**Calculated Young's modulus, lattice parameter a, bulk modulus and band gap of crystals of space group Cmmm that contain fluorine**

The table below gives the Young's modulus, lattice parameter a, bulk modulus and band gap of 7 crystals of space group Cmmm that contain fluorine. All values were calculated with PBEsol in the unnamed plane-wave code.

```
crystal	Young's modulus (GPa)	a (Å)	bulk modulus (GPa)	band gap (eV)
MnCoF4	81	6.71	102	0.00
Sc2BiF9	85	5.90	84	4.54
KBiF4	25	7.95	30	3.18
YSc2F9	97	5.83	89	6.34
MgFeF4	92	6.67	103	0.00
Sc2InF9	105	5.74	95	5.68
InBiF4	20	8.21	30	1.30
```

Averaged over the 3 crystals that contain scandium, the band gap is 5.52 eV. The remaining crystals give a mean of 1.12 eV. In most cases, the crystals with a larger lattice parameter a are those with a smaller band gap. Compare KBiF4 with MgFeF4. The lattice parameter a of KBiF4 is larger (7.95 Å against 6.67 Å), while its band gap is larger (3.18 eV against 0.00 eV), contrary to the tendency.